Lattice parameter c, density and band gap of crystals with the wurtzite structure

VASP was used with optB88-vdW to calculate lattice parameter c, density and band gap. The calculations cover 10 crystals with the wurtzite structure. The table below gives the results. The chemical formula alone gives the mean atomic mass. It is listed for reference, not as a calculated result.

| crystal | c (Å) | density (g/cm³) | band gap (eV) | mean atomic mass (u) |
|---|---|---|---|---|
| PtGe | 8.39 | 12.0 | 0.0 | 133.9 |
| LiI | 7.35 | 3.4 | 4.4 | 66.9 |
| GeSn | 7.20 | 5.3 | 0.0 | 95.7 |
| InAs | 7.18 | 5.3 | 0.0 | 94.9 |
| InP | 6.91 | 4.6 | 0.4 | 72.9 |
| CdS | 6.83 | 4.6 | 1.0 | 72.2 |
| SiGe | 6.51 | 3.8 | 0.4 | 50.4 |
| InN | 5.79 | 6.7 | 0.0 | 64.4 |
| VN | 5.48 | 5.0 | 0.0 | 32.5 |
| GeC | 5.39 | 5.6 | 2.4 | 42.3 |

For PtGe, the lattice parameter c is 8.39 Å. No other crystal in the table reaches this value. At the other end, GeC has the smallest lattice parameter c, 5.39 Å. As a rule, the lattice parameter c is larger in crystals whose mean atomic mass is higher.

The tendency does not hold for every pair. For InAs, the mean atomic mass is higher than for LiI (94.9 u and 66.9 u), but the lattice parameter c is smaller (7.18 Å and 7.35 Å). The series InN 5.79 Å, InP 6.91 Å, InAs 7.18 Å replaces one element by the next one down its group. Each step raises the lattice parameter c.